Calculated volume per atom and density of crystals of space group I-4m2

The table below lists the volume per atom and density of 8 crystals of space group I-4m2, calculated with PET-OMAD-S in UPET. Whereas the other quantities were calculated, the mean atomic mass is fixed by the chemical formula.

| crystal | volume per atom (Å³) | mean atomic mass (u) | density (g/cm³) |
|---|---|---|---|
| HfGeO4 | 12.23 | 53 | 7.13 |
| ZrTaV4 | 15.23 | 79 | 8.65 |
| Sc2H2C | 16.91 | 21 | 2.04 |
| LaSiGe | 22.05 | 80 | 6.02 |
| HfSnS4 | 25.33 | 71 | 4.65 |
| Cd5SeS4 | 25.39 | 77 | 5.03 |
| MgHg2Te2Se | 32.20 | 127 | 6.53 |
| Mg2CdHg2Te5 | 34.02 | 120 | 5.86 |

In most cases, a higher mean atomic mass is accompanied by a larger volume per atom. ZrTaV4 departs from this tendency: its mean atomic mass is higher than that of HfSnS4 (79 u against 71 u), yet its volume per atom is smaller (15.23 Å³ against 25.33 Å³).

Another case of this kind concerns LaSiGe and Cd5SeS4. Of the two, LaSiGe has the higher mean atomic mass, 80 u as opposed to 77 u, whereas its volume per atom is smaller: 22.05 Å³ against 25.39 Å³ for Cd5SeS4. The largest volume per atom in the table belongs to Mg2CdHg2Te5, at 34.02 Å³, while the smallest is that of HfGeO4, at 12.23 Å³.